The table below lists elastic constant C12 and density for 6 crystals that contain silicon, all calculated with PBEsol+D3 in SIESTA 5.4.2.

```
crystal  structure  C12 (GPa)  density (g/cm³)
SiBPN4          R3     111.46            2.509
Si3N4        I-43d     196.87            3.462
ZnSiN2         R3m     135.29            4.882
SiPbCS         R3m      39.14            5.362
SiSnC2         R3m      85.59            5.395
Ag2SiF6      Fm-3m      48.90            5.502
```

A higher density goes, on the whole, with a lower elastic constant C12. Compared with SiBPN4, Si3N4 has a higher density, 3.462 g/cm³ against 2.509 g/cm³. Even so, its elastic constant C12 of 196.87 GPa is higher than that of SiBPN4, 111.46 GPa. Among the 3 crystals that contain nitrogen, the density averages 3.618 g/cm³. The remaining crystals average 5.420 g/cm³.